The table lists the Fermi velocity and mean nearest-neighbour distance of 9 crystals that contain tantalum, calculated with PW91 in VASP.

```
crystal             mean Fermi velocity (×10⁵ m/s)  mean nearest-neighbour distance (Å)
Ta2W (I4/mmm)                                  5.2                               2.8022
TaNbC2 (R-3m)                                  7.1                               2.2411
TaSnPbC (P3m1)                                 4.5                               2.3433
TaNbCN (P3m1)                                  4.4                               2.2181
TaW (Cmmm)                                     6.5                               2.7889
TaRu (P4/mmm)                                  4.8                               2.7617
TaNbSi (P3m1)                                  5.3                               2.5574
TaRh3 (Cu3Au type)                             5.1                               2.7550
TaAlCo2 (P4/mmm)                               2.7                               2.5813
```

The mean nearest-neighbour distance ranges from 2.2181 Å for TaNbCN to 2.8022 Å for Ta2W. The data give no clear link between the Fermi velocity and the mean nearest-neighbour distance.